## Crystals with the zinc-blende structure: calculated volume per atom and effective hole mass

The following table reports calculated volume per atom and effective hole mass for 10 crystals with the zinc-blende structure, obtained with WC in GPAW.

<table>
<tr><th>crystal</th><th>volume per atom (Å³)</th><th>hole mass (mₑ)</th></tr>
<tr><td>SiSn</td><td>26.929</td><td>0.084</td></tr>
<tr><td>InP</td><td>25.343</td><td>0.110</td></tr>
<tr><td>SiGe</td><td>21.436</td><td>0.143</td></tr>
<tr><td>GaP</td><td>20.598</td><td>0.197</td></tr>
<tr><td>AlAs</td><td>22.940</td><td>0.230</td></tr>
<tr><td>BP</td><td>11.575</td><td>0.281</td></tr>
<tr><td>ZnO</td><td>11.756</td><td>0.338</td></tr>
<tr><td>AlP</td><td>20.496</td><td>0.344</td></tr>
<tr><td>SiC</td><td>10.400</td><td>0.492</td></tr>
<tr><td>BN</td><td>5.860</td><td>0.522</td></tr>
</table>

For the majority of entries, a crystal whose volume per atom is larger than that of another has a smaller effective hole mass. This trend is not without exceptions. AlP has a larger volume per atom than BP (20.496 Å³ against 11.575 Å³), yet its effective hole mass is larger (0.344 mₑ against 0.281 mₑ). Each step down the group in the series BP 11.575 Å³, AlP 20.496 Å³, GaP 20.598 Å³, InP 25.343 Å³ is accompanied by an increase in the volume per atom.